In this example, 10 sheets that contain sulfur are compared. Their electron affinity and ionisation energy were calculated with HSE06, using VASP 6.6.1. For the relaxation of the crystal structures, which was done before these calculations, PBE+D3(BJ) had been used.

<table>
<tr><th>crystal</th><th>form</th><th>electron affinity (eV)</th><th>ionisation energy (eV)</th></tr>
<tr><td>WMoS4</td><td>single layer</td><td>3.87</td><td>6.2</td></tr>
<tr><td>MoS2</td><td>single layer</td><td>3.96</td><td>6.4</td></tr>
<tr><td>InS</td><td>parallel, S over S</td><td>4.30</td><td>6.7</td></tr>
<tr><td>MoSeS</td><td>2 layers</td><td>4.43</td><td>6.2</td></tr>
<tr><td>Hf3SeS5</td><td>single layer</td><td>4.86</td><td>6.7</td></tr>
<tr><td>ZrSeS</td><td>2 layers</td><td>4.97</td><td>6.2</td></tr>
<tr><td>SnS2</td><td>4 layers</td><td>4.99</td><td>7.2</td></tr>
<tr><td>Sn2Se3S</td><td>2 layers</td><td>5.19</td><td>6.6</td></tr>
<tr><td>Hf2TiSnS8</td><td>2 layers</td><td>5.66</td><td>6.9</td></tr>
<tr><td>HfSnS4</td><td>2 layers</td><td>6.11</td><td>7.2</td></tr>
</table>

In general, the electron affinity tends to be larger where the ionisation energy is higher. This is a tendency, not a strict rule. Not all crystals follow the trend, as InS and ZrSeS show. The ionisation energy is higher for InS (6.7 eV versus 6.2 eV), but the electron affinity of InS, 4.30 eV, is smaller than that of ZrSeS, 4.97 eV. A further exception is found for MoS2 and MoSeS. The higher ionisation energy is held by MoS2 (6.4 eV against 6.2 eV), yet its electron affinity is smaller: 3.96 eV compared with 4.43 eV for MoSeS. A mean ionisation energy of 7.0 eV is found for the 4 crystals that contain tin, and one of 6.4 eV for all the others.